# Table of formation energy, density and mean nearest-neighbour distance for crystals of space group Fmm2 that contain tin

We calculated the formation energy, density and mean nearest-neighbour distance of 17 crystals of space group Fmm2 that contain tin with r2SCAN. The runs were done in VASP. The table shows the results. The mean atomic mass is not a calculated result. It follows from the formula.

<table>
<tr><th>crystal</th><th>formation energy (eV/atom)</th><th>density (g/cm³)</th><th>mean atomic mass (u)</th><th>mean nearest-neighbour distance (Å)</th></tr>
<tr><td>Cu2HgSnSe2S2</td><td>-0.357</td><td>6.0</td><td>83.6</td><td>2.391</td></tr>
<tr><td>Ag2HgSnTe2S2</td><td>-0.215</td><td>6.1</td><td>106.8</td><td>2.584</td></tr>
<tr><td>Si3Sn</td><td>0.209</td><td>3.4</td><td>50.7</td><td>2.418</td></tr>
<tr><td>CuAg11Sn4</td><td>0.036</td><td>9.7</td><td>107.8</td><td>2.906</td></tr>
<tr><td>Au12Sn3Sb</td><td>0.012</td><td>15.3</td><td>177.6</td><td>2.874</td></tr>
<tr><td>Si2SnC</td><td>0.391</td><td>4.2</td><td>46.7</td><td>1.994</td></tr>
<tr><td>Na2HgSnTe2S2</td><td>-0.633</td><td>4.4</td><td>85.6</td><td>2.613</td></tr>
<tr><td>Ag12SnSb3</td><td>0.034</td><td>9.6</td><td>111.2</td><td>2.942</td></tr>
<tr><td>K2HgSnTe2S2</td><td>-0.649</td><td>4.0</td><td>89.6</td><td>2.701</td></tr>
<tr><td>Fe2SnPb3</td><td>0.251</td><td>10.6</td><td>142.0</td><td>2.870</td></tr>
<tr><td>SiSn3</td><td>0.183</td><td>4.9</td><td>96.1</td><td>2.631</td></tr>
<tr><td>CdCu2SnSe2S2</td><td>-0.488</td><td>5.3</td><td>72.5</td><td>2.388</td></tr>
<tr><td>In2CdSnAs2P2</td><td>-0.279</td><td>5.2</td><td>84.1</td><td>2.570</td></tr>
<tr><td>HfSi2SnO8</td><td>-2.708</td><td>2.9</td><td>40.1</td><td>1.710</td></tr>
<tr><td>Ag12Sn3Sb</td><td>0.022</td><td>9.7</td><td>110.8</td><td>2.947</td></tr>
<tr><td>Si3SnO8</td><td>-2.600</td><td>2.3</td><td>27.6</td><td>1.629</td></tr>
<tr><td>Si2GeSn</td><td>0.190</td><td>4.0</td><td>61.9</td><td>2.448</td></tr>
</table>

The mean nearest-neighbour distance ranges from 1.629 Å for Si3SnO8 to 2.947 Å for Ag12Sn3Sb. The mean nearest-neighbour distance and the mean atomic mass tend to rise together. A larger mean nearest-neighbour distance mostly goes with a higher mean atomic mass. One exception is Ag12Sn3Sb. It has a larger mean nearest-neighbour distance than Au12Sn3Sb (2.947 Å against 2.874 Å), but a lower mean atomic mass (110.8 u against 177.6 u). Compare CuAg11Sn4 (mean nearest-neighbour distance 2.906 Å) with Au12Sn3Sb (mean nearest-neighbour distance 2.874 Å). The mean nearest-neighbour distance is nearly the same. The mean atomic mass is not: 107.8 u against 177.6 u.